For 11 crystals that contain gallium, the effective electron mass and band gap were calculated with GLLB-SC using GPAW, and the results are given below. The geometries are those obtained from an earlier relaxation with LDA.

| crystal | electron mass (mₑ) | band gap (eV) |
|---|---|---|
| GaPO4 (P3_121) | 0.54 | 8.208 |
| Sc2AlGaO6 (P-6m2) | 0.64 | 5.995 |
| Al2GaInO6 (Cm) | 0.36 | 5.163 |
| Ga2O3 (C2/m) | 0.30 | 4.872 |
| Ga3AlN4 (P3m1) | 0.24 | 4.027 |
| GaInO3 (P6_3/mmc) | 0.27 | 3.823 |
| GaN (wurtzite) | 0.20 | 3.445 |
| GaIn2P3 (Cm) | 0.12 | 1.740 |
| Al3GaSbAs3 (Cm) | 0.30 | 1.643 |
| GaInN2 (Pmc2_1) | 0.12 | 1.489 |
| AlGaIn2As4 (Pmm2) | 0.06 | 1.064 |

The effective electron mass and the band gap largely increase together: the larger the band gap, the larger the effective electron mass in most cases. One deviation is found for Ga3AlN4 and Al3GaSbAs3. The band gap is 4.027 eV for Ga3AlN4 and 1.643 eV for Al3GaSbAs3, while the effective electron mass is 0.24 mₑ and 0.30 mₑ, so the effective electron mass of Ga3AlN4 is smaller despite its larger band gap. Of all entries, Sc2AlGaO6 has the largest effective electron mass, at 0.64 mₑ, and AlGaIn2As4 the smallest, at 0.06 mₑ. Averaged over the 5 crystals that contain oxygen, the effective electron mass is 0.42 mₑ. For the other crystals the average is 0.17 mₑ.